### Density, minimum optical phonon frequency and maximum zone-centre phonon frequency without LO shift of crystals of three elements

The table lists the density, minimum optical phonon frequency and maximum zone-centre phonon frequency without LO shift of 11 crystals of three elements, calculated with WC in SIESTA 5.4.2.

| crystal | structure | density (g/cm³) | min. optical phonon at Γ (cm⁻¹) | max. phonon at Γ, no LO shift (cm⁻¹) |
|---|---|---|---|---|
| Sn3Te2Se | I4/mmm | 6.3 | -35.4 | 105.95 |
| AuSn2Bi | P-3m1 | 9.7 | 50.4 | 134.34 |
| AgAuSn3 | C2 | 9.2 | 10.4 | 166.73 |
| Nb3V3Sn2 | R32 | 8.3 | 92.7 | 237.28 |
| Ga4SbAs3 | Amm2 | 5.3 | 46.9 | 259.16 |
| In2AsP | P-4m2 | 5.1 | 55.1 | 299.38 |
| VAlFe2 | Heusler | 7.0 | 253.5 | 396.59 |
| TaTeF2 | P4/mmm | 6.6 | 59.6 | 550.06 |
| MgZnO2 | R3m | 4.2 | 112.8 | 550.61 |
| CaZrO3 | cubic perovskite | 4.3 | -173.6 | 629.29 |
| MgGeH6 | R-3 | 2.4 | 195.4 | 1774.17 |

The density peaks at 9.7 g/cm³ for AuSn2Bi and bottoms out at 2.4 g/cm³ for MgGeH6. Crystals with a higher density mostly have a lower maximum zone-centre phonon frequency without LO shift. Nb3V3Sn2 and Sn3Te2Se go against this tendency: Nb3V3Sn2 has the higher density (8.3 g/cm³ against 6.3 g/cm³), yet its maximum zone-centre phonon frequency without LO shift is higher (237.28 cm⁻¹ against 105.95 cm⁻¹). A further counterexample comes from VAlFe2 and Ga4SbAs3. The density of VAlFe2 (7.0 g/cm³) exceeds that of Ga4SbAs3 (5.3 g/cm³), yet VAlFe2 has a maximum zone-centre phonon frequency without LO shift of 396.59 cm⁻¹, which is higher than the 259.16 cm⁻¹ of Ga4SbAs3. The mean density is 8.4 g/cm³ for the 4 crystals that contain tin and 5.0 g/cm³ for all others. By convention the table gives imaginary phonon frequencies as negative values. When one appears, we conclude that the structure is not stable in its present form.